I ran HSE06@PBE calculations in GPAW 26.7.0 for 11 crystals of two elements and collected their minimum direct gaps in the table below. The crystal structures were relaxed beforehand with r2SCAN. Mean atomic masses are taken from the formulas, not from the calculations.

```
crystal    structure  mean atomic mass (u)  minimum direct gap (eV)
B2O3          P3_121                 13.92                    8.789
HfO2            Pbca                 70.16                    5.875
ZrO2        fluorite                 41.07                    5.669
CaC2            C2/m                 21.37                    4.160
GaN      zinc blende                 41.87                    3.023
Cs2O            R-3m                 93.94                    2.885
Cs2Se           Pnma                114.93                    2.766
InS             Pnnm                 73.44                    2.442
Sn3N4          Fd-3m                 58.88                    1.548
InP      zinc blende                 72.90                    1.248
Cs2Te3        Cmc2_1                129.72                    1.159
```

I see a tendency for the mean atomic mass to run against the minimum direct gap: where the minimum direct gap is larger, the mean atomic mass is mostly lower. I find that Cs2O and Sn3N4 break the tendency. Cs2O has the larger minimum direct gap (2.885 eV to 1.548 eV), while its mean atomic mass, 93.94 u, is higher than that of Sn3N4, 58.88 u. No crystal in the table exceeds B2O3 in minimum direct gap (8.789 eV), and none falls below Cs2Te3 (1.159 eV).